# Effective hole mass, effective electron mass and band gap for a set of crystals that contain iodine

We calculated the effective hole mass, effective electron mass and band gap for 7 crystals that contain iodine using r2SCAN in VASP, and the results are gathered in the table. Structures were relaxed with rev-vdW-DF2 first, and the properties were then calculated on those fixed structures with a different method.

| crystal | structure | hole mass (mₑ) | electron mass (mₑ) | band gap (eV) |
|---|---|---|---|---|
| Cd2PI | P3m1 | 0.178 | 0.12 | 0.427 |
| HgAsI2N | Amm2 | 0.769 | 0.83 | 1.360 |
| HgSbI2N | Amm2 | 0.849 | 1.01 | 1.535 |
| MgPbI4 | R-3m | 0.954 | 0.74 | 1.795 |
| Ba3SnI8 | P3m1 | 1.931 | 0.52 | 1.857 |
| Ca3SnI8 | P3m1 | 2.321 | 0.44 | 2.406 |
| Ge3SnI8 | P3m1 | 3.295 | 0.33 | 1.856 |

As a rough rule in this set, the larger the effective hole mass, the larger the band gap, with some pairs breaking the pattern. The trend does not hold for Ge3SnI8 compared with Ba3SnI8. Although Ge3SnI8 has the larger effective hole mass, 3.295 mₑ against 1.931 mₑ, its band gap of 1.856 eV is smaller than the 1.857 eV of Ba3SnI8. Of all entries, Ca3SnI8 has the largest band gap (2.406 eV) and Cd2PI has the smallest band gap (0.427 eV).